For 12 crystals of four elements, the table gives the band gaps as calculated with PBE+D3 in SIESTA. Before these calculations, the structures were relaxed with PBE. Mean atomic masses are obtained from the formulas, independently of any calculation.

| crystal | structure | band gap (eV) | mean atomic mass (u) |
|---|---|---|---|
| LiLaSn2O6 | P4/mmm | 1.2 | 47.93 |
| Li8SiGeO8 | Amm2 | 4.4 | 15.79 |
| LaAl2BiO6 | P4/nbm | 2.8 | 49.78 |
| Zn4CdSe4S | Imm2 | 1.3 | 72.19 |
| ZnCdHgS3 | Cm | 0.8 | 79.09 |
| Cs3Rb3Br2O2 | Fmmm | 0.3 | 84.69 |
| AlGaIn2S6 | Cm | 1.2 | 51.87 |
| GaInAsP | P3m1 | 0.2 | 72.61 |
| BaAl2PbO6 | R32 | 0.0 | 49.45 |
| LaLuAl2O6 | I-42m | 3.9 | 46.38 |
| CaLaAlO4 | I4mm | 3.1 | 38.57 |
| In10SbAsP8 | Pm | 0.0 | 79.63 |

The mean atomic mass is almost equal for LaAl2BiO6 and BaAl2PbO6, at 49.78 u and 49.45 u. Their band gap differs clearly: 2.8 eV against 0.0 eV. In most cases, a crystal whose mean atomic mass is higher has a smaller band gap. Compare ZnCdHgS3 with BaAl2PbO6: the mean atomic mass is 79.09 u and 49.45 u, so ZnCdHgS3 has the higher mean atomic mass. The band gap of ZnCdHgS3 (0.8 eV) is nevertheless larger than that of BaAl2PbO6 (0.0 eV). Averaged over the 4 crystals that contain lanthanum, the band gap is 2.8 eV. Averaged over the others, it is 1.0 eV.